### Comparing minimum direct gaps across crystals that contain arsenic

We calculated the minimum direct gaps of 13 crystals that contain arsenic with HSE06@PBE. The calculations were run in GPAW. The results are in the table. Before these calculations, the structures had been relaxed with a different method, r2SCAN. Unlike the other columns, the mean atomic mass is not calculated. It is taken from the formula.

| crystal | structure | mean atomic mass (u) | minimum direct gap (eV) |
|---|---|---|---|
| In5AsP4 | Cm | 77.29 | 0.996 |
| GaAs | R-3m | 72.32 | 1.154 |
| Al3Ga3SbAs5 | Cm | 65.54 | 1.267 |
| AlB3As4 | P-43m | 44.89 | 1.576 |
| Al3Ga4As7 | Cm | 63.16 | 1.812 |
| AlGa2As2P | P3m1 | 57.87 | 1.880 |
| AlGaAsP | R3m | 50.65 | 2.011 |
| Al2InAsP2 | Cm | 50.94 | 2.409 |
| Na3AsS4 | I-43m | 34.02 | 2.695 |
| NbAsO4 | P-1 | 38.64 | 3.828 |
| MgSiAs2O8 | Amm2 | 27.52 | 4.286 |
| KAs4ClO6 | P6/mmm | 39.19 | 4.734 |
| RbAsF6 | R-3 | 34.30 | 8.178 |

Of all the crystals, RbAsF6 has the largest minimum direct gap (8.178 eV). In5AsP4 has the smallest minimum direct gap (0.996 eV). Crystals with a larger minimum direct gap mostly have a lower mean atomic mass. This is a trend, not a strict rule. An exception is KAs4ClO6. Its minimum direct gap is larger than that of Na3AsS4, at 4.734 eV against 2.695 eV. Its mean atomic mass is higher, though, at 39.19 u against 34.02 u.